A table of band gaps for crystals that contain caesium

For 12 crystals that contain caesium, the band gaps were calculated with PW91, using Quantum ESPRESSO 7.5. The results are gathered in the table below. These calculations start from structures that had been relaxed with PBEsol, not with the method used for the values themselves. Unlike the other columns, the mean atomic mass does not come from the calculations but from the formula of each crystal.

<table>
<tr><th>crystal</th><th>structure</th><th>band gap (eV)</th><th>mean atomic mass (u)</th></tr>
<tr><td>CsCSN</td><td>Pnma</td><td>4.26</td><td>47.7</td></tr>
<tr><td>CsKPtF6</td><td>F-43m</td><td>2.76</td><td>53.5</td></tr>
<tr><td>Cs2SnCl6</td><td>Fm-3m</td><td>2.65</td><td>66.4</td></tr>
<tr><td>CsRbCl2</td><td>P-3m1</td><td>5.07</td><td>72.3</td></tr>
<tr><td>Cs2SnPbBr3Cl3</td><td>Pmmm</td><td>0.94</td><td>93.8</td></tr>
<tr><td>Cs2SnBr6</td><td>Fm-3m</td><td>1.31</td><td>96.0</td></tr>
<tr><td>CsRbSI3Br3</td><td>R3m</td><td>0.76</td><td>96.8</td></tr>
<tr><td>Cs4SnTeS3</td><td>R3m</td><td>1.89</td><td>97.1</td></tr>
<tr><td>Cs4SnTeS3</td><td>Imm2</td><td>1.87</td><td>97.1</td></tr>
<tr><td>Cs4SnTeS3</td><td>Cc</td><td>1.73</td><td>97.1</td></tr>
<tr><td>Cs2SI3Br3</td><td>R3m</td><td>0.84</td><td>102.0</td></tr>
<tr><td>Cs2SnI6</td><td>Fm-3m</td><td>0.00</td><td>127.3</td></tr>
</table>

The band gap ranges from 0.00 eV for Cs2SnI6 to 5.07 eV for CsRbCl2. There is a tendency in the table for the band gap to be smaller where the mean atomic mass is higher. We should not read too much into this tendency. For Cs4SnTeS3 (R3m) the mean atomic mass is 97.1 u and for Cs2SnPbBr3Cl3 it is 93.8 u, so Cs4SnTeS3 (R3m) has the higher mean atomic mass. Its band gap, however, is larger, at 1.89 eV against 0.94 eV. The mean band gap is 0.53 eV for the 3 crystals that contain iodine, and 2.50 eV for those that do not. The series Cs2SnCl6 2.65 eV, Cs2SnBr6 1.31 eV, Cs2SnI6 0.00 eV differs in a single element, taken further down the same group each time. Along it the band gap drops at every step.